Crystals of space group P3m1, calculated density, volume per atom and formation energy

The table lists density, volume per atom and formation energy for 9 crystals of space group P3m1. All values were calculated at the MACE-MPA-0+D3(BJ) level with MACE 0.3.16.

| crystal | density (g/cm³) | volume per atom (Å³) | formation energy (eV/atom) |
|---|---|---|---|
| Zn3Hg3Te5Se | 6.8 | 30.86 | -0.234 |
| ZrAsBr | 5.3 | 25.53 | -1.008 |
| Zn3Hg3Te5O | 6.9 | 29.26 | -0.176 |
| ZnPb2Te2S | 6.2 | 34.06 | -0.249 |
| SrMg2CO | 3.6 | 15.10 | -0.882 |
| Mg3ZnO4 | 3.5 | 11.93 | -2.517 |
| Zn2CdO3 | 6.0 | 13.50 | -1.392 |
| MgCdO2 | 5.0 | 14.12 | -1.954 |
| Zn3Hg3Te5S | 6.7 | 30.35 | -0.226 |

Zn3Hg3Te5O has the highest formation energy here (-0.176 eV/atom). Mg3ZnO4 has the lowest (-2.517 eV/atom). Where the formation energy is higher, the density is usually higher too. The tendency does not hold for SrMg2CO compared with Zn2CdO3. SrMg2CO has the higher formation energy, -0.882 eV/atom against -1.392 eV/atom. Its density of 3.6 g/cm³ is still lower than the 6.0 g/cm³ of Zn2CdO3. The formation energy decreases steadily along Zn3Hg3Te5O -0.176 eV/atom, Zn3Hg3Te5S -0.226 eV/atom, Zn3Hg3Te5Se -0.234 eV/atom.